Here are 6 gold-doped crystals that contain antimony with their substitution energy, distance to the site's neighbours and change in volume per atom, calculated with PET-OMat-S using UPET.

```json
[
  {"crystal": "PtSb2", "crystal structure": "Pa-3", "defect": "Au-doped, cell of 24 atoms", "substitution energy (eV)": 1.14, "mean distance to neighbours (Å)": 2.80, "change in volume (%)": 1.47},
  {"crystal": "NaZnSb", "crystal structure": "P4/nmm", "defect": "Au-doped, cell of 24 atoms", "substitution energy (eV)": 0.02, "mean distance to neighbours (Å)": 2.87, "change in volume (%)": -0.77},
  {"crystal": "CuSbS2", "crystal structure": "Pnma", "defect": "Au-doped, cell of 32 atoms", "substitution energy (eV)": 0.91, "mean distance to neighbours (Å)": 2.49, "change in volume (%)": 1.71},
  {"crystal": "SrZn2Sb2", "crystal structure": "P-3m1", "defect": "Au-doped, cell of 30 atoms", "substitution energy (eV)": 0.13, "mean distance to neighbours (Å)": 2.89, "change in volume (%)": 0.59},
  {"crystal": "Sb", "crystal structure": "R-3m", "defect": "Au-doped, cell of 32 atoms", "substitution energy (eV)": 0.35, "mean distance to neighbours (Å)": 3.01, "change in volume (%)": -3.05},
  {"crystal": "ScNiSb", "crystal structure": "half-Heusler", "defect": "Au-doped, cell of 24 atoms", "substitution energy (eV)": 0.75, "mean distance to neighbours (Å)": 2.78, "change in volume (%)": 3.11}
]
```

Looking at change in volume per atom, Au-doped ScNiSb comes out highest at 3.11 % and Au-doped Sb lowest at -3.05 %. Broadly speaking, a crystal with a larger change in volume per atom has a smaller distance to the site's neighbours, but the pattern is not strict. Au-doped SrZn2Sb2 doesn't follow this. Its change in volume per atom is larger than that of Au-doped NaZnSb (0.59 % against -0.77 %), yet its distance to the site's neighbours, 2.89 Å, is larger than the 2.87 Å of Au-doped NaZnSb. The defect energies are for neutral defects, with atoms exchanged with the pure elements.